Computed density of states near the Fermi level and volume per atom of crystals that contain zirconium

Given below: density of states near the Fermi level and volume per atom of 8 crystals that contain zirconium. All values were calculated with TPSS, using VASP.

| crystal | structure | DOS within 0.2 eV of the Fermi level (states/eV per atom) | volume per atom (Å³) |
|---|---|---|---|
| K2ZrWO6 | P4/mmm | 0.1 | 13.5 |
| ZrAl3 | I4/mmm | 0.3 | 17.2 |
| CaZrBi2 | R-3m | 0.3 | 29.9 |
| ZrNbPb2O6 | P4/mmm | 0.3 | 14.1 |
| Zr2NbN3 | P-3m1 | 0.4 | 11.7 |
| ZrHfB2 | P4/mmm | 0.6 | 14.3 |
| ZrSe | rock salt | 0.8 | 20.5 |
| ZrTiIrMo | F-43m | 0.8 | 16.4 |

Sorting by volume per atom gives no clear order in the density of states near the Fermi level. The volume per atom of ZrNbPb2O6, 14.1 Å³, is close to that of ZrHfB2, 14.3 Å³. Their densities of states near the Fermi level, 0.3 states/eV per atom and 0.6 states/eV per atom, are not. The largest volume per atom belongs to CaZrBi2, at 29.9 Å³. The smallest belongs to Zr2NbN3, at 11.7 Å³. The calculations say nothing about whether every one of these crystals can be made. Some have only been described on paper.